The table below lists the maximum zone-centre phonon frequency without LO shift, minimum optical phonon frequency, lattice parameter a and formation energy of 16 crystals with the cubic Laves structure, all calculated with PET-MAD-S 1.6 in UPET.

| crystal | max. phonon at Γ, no LO shift (cm⁻¹) | min. optical phonon at Γ (cm⁻¹) | a (Å) | formation energy (eV/atom) |
|---|---|---|---|---|
| ZrAl2 | 476 | 175 | 7.4775 | −0.6161 |
| CaAl2 | 328 | 184 | 7.9957 | −0.3618 |
| SrRh2 | 210 | 74 | 7.6872 | −0.2947 |
| HfZn2 | 279 | 98 | 7.2598 | −0.2714 |
| TaBe2 | 616 | 152 | 6.4927 | −0.2205 |
| MgZn2 | 278 | 75 | 7.2654 | −0.1749 |
| MgCu2 | 306 | 106 | 6.9571 | −0.1407 |
| TaV2 | 322 | 146 | 7.0999 | −0.1210 |
| NbRu2 | 312 | −100 | 7.1718 | −0.0642 |
| V2W | 397 | 126 | 6.9491 | 0.0045 |
| Cu2Au | 348 | 39 | 6.8480 | 0.0304 |
| ScSn2 | 203 | −97 | 8.4718 | 0.0511 |
| ZnAu2 | 246 | −62 | 7.6614 | 0.1323 |
| TaNb2 | 353 | 101 | 7.6141 | 0.1337 |
| BeCu2 | 438 | −164 | 6.5578 | 0.3548 |
| Zn2Si | 311 | −121 | 7.1448 | 0.4299 |

The minimum optical phonon frequency spans from −164 cm⁻¹ for BeCu2 to 184 cm⁻¹ for CaAl2. As a rule of thumb for this table, the minimum optical phonon frequency is lower in crystals whose formation energy is higher. Not every pair fits. TaV2 has a formation energy of −0.1210 eV/atom and SrRh2 one of −0.2947 eV/atom, so the formation energy of TaV2 is higher, but the minimum optical phonon frequency of TaV2 is higher: 146 cm⁻¹, compared with 74 cm⁻¹ for SrRh2. Compare ZnAu2 and TaNb2. Their formation energies are close, at 0.1323 eV/atom and 0.1337 eV/atom, while the minimum optical phonon frequency is −62 cm⁻¹ for ZnAu2 and 101 cm⁻¹ for TaNb2.

Negative values in the phonon table should be read as imaginary frequencies, and any imaginary frequency tells us the structure is not stable in the form given here.